This table holds the calculated isotopically pure lattice thermal conductivity at 300 K and maximum zone-centre phonon frequency without LO shift of 9 crystals that contain oxygen. The calculations were done in UPET 0.3.1 at the PET-OMAD-S level. No calculation is involved in the mean atomic mass. It is fixed by the formula.

```
crystal  structure  lattice thermal conductivity at 300 K, single isotopes (W/(m K))  mean atomic mass (u)  max. phonon at Γ, no LO shift (cm⁻¹)
AlAgO2    P6_3/mmc                                                                40                    42                                 760.9
SnO2        rutile                                                                39                    50                                 723.9
NaCoO2        R-3m                                                                31                    28                                 578.4
GeO2          Pbcn                                                                27                    35                                 778.2
Ga2O3         R-3c                                                                14                    37                                 665.1
HfO2        P2_1/c                                                                12                    70                                 750.6
LaScO3       P-6m2                                                                11                    46                                 648.0
ZnO      rock salt                                                                 7                    41                                 248.9
Bi2SeO2     I4/mmm                                                                 2                   106                                 409.6
```

Crystals with a higher maximum zone-centre phonon frequency without LO shift mostly have a higher isotopically pure lattice thermal conductivity at 300 K as well. HfO2 and NaCoO2 go against this tendency. With a maximum zone-centre phonon frequency without LO shift of 750.6 cm⁻¹, HfO2 is above NaCoO2 (578.4 cm⁻¹), while the isotopically pure lattice thermal conductivity at 300 K of HfO2, 12 W/(m K), is lower than that of NaCoO2, 31 W/(m K).

The tendency also breaks down for GeO2 and SnO2. Although GeO2 has a higher maximum zone-centre phonon frequency without LO shift than SnO2, 778.2 cm⁻¹ versus 723.9 cm⁻¹, its isotopically pure lattice thermal conductivity at 300 K of 27 W/(m K) is lower than the 39 W/(m K) of SnO2. Looking at the maximum zone-centre phonon frequency without LO shift column, the values range from 248.9 cm⁻¹ for ZnO up to 778.2 cm⁻¹ for GeO2.